This exercise uses 6 crystals of space group P-43m that contain phosphorus. Their transverse speed of sound and lattice parameter a come from calculations with PBEsol in the unnamed code.

| crystal | transverse speed of sound (km/s) | a (Å) |
|---|---|---|
| B4PN3 | 9.0 | 3.87 |
| Ga4PN3 | 3.8 | 4.74 |
| Al4PN3 | 5.3 | 4.66 |
| Al4As3P | 3.5 | 5.62 |
| In4PN3 | 2.6 | 5.21 |
| Al4AsP3 | 4.0 | 5.52 |

B4PN3 has the highest transverse speed of sound in the table, 9.0 km/s. The lowest transverse speed of sound belongs to In4PN3, with 2.6 km/s. There is a trend. A larger lattice parameter a tends to go with a lower transverse speed of sound. Al4As3P has a larger lattice parameter a than In4PN3 (5.62 Å against 5.21 Å). Yet its transverse speed of sound is higher: 3.5 km/s against 2.6 km/s.